Below are 10 crystals that contain lead with their density and formation energy, each calculated with r2SCAN using the unnamed code.

| crystal | structure | density (g/cm³) | formation energy (eV/atom) |
|---|---|---|---|
| Sr2NbPbO6 | I4/m | 6.53 | -2.59 |
| Sc2ZnPbO6 | P-6m2 | 6.05 | -2.33 |
| ZnCuPb2O4 | P4/mmm | 7.99 | -0.97 |
| CdPb2Te2Se | I4/mmm | 7.51 | -0.49 |
| Ca4Mg3Ge4Pb | P-43m | 3.77 | -0.49 |
| ThNiPb | P-62m | 12.15 | -0.39 |
| HgSnPb2Te4 | P2/m | 7.95 | -0.31 |
| Ti6GaPb | P-6m2 | 6.75 | -0.21 |
| In3Ru2Pb | Fmmm | 9.66 | 0.00 |
| Ge15Pb | P3m1 | 5.64 | 0.08 |

No clear trend links density and formation energy across these crystals. The formation energy is highest for Ge15Pb (0.08 eV/atom) and lowest for Sr2NbPbO6 (-2.59 eV/atom).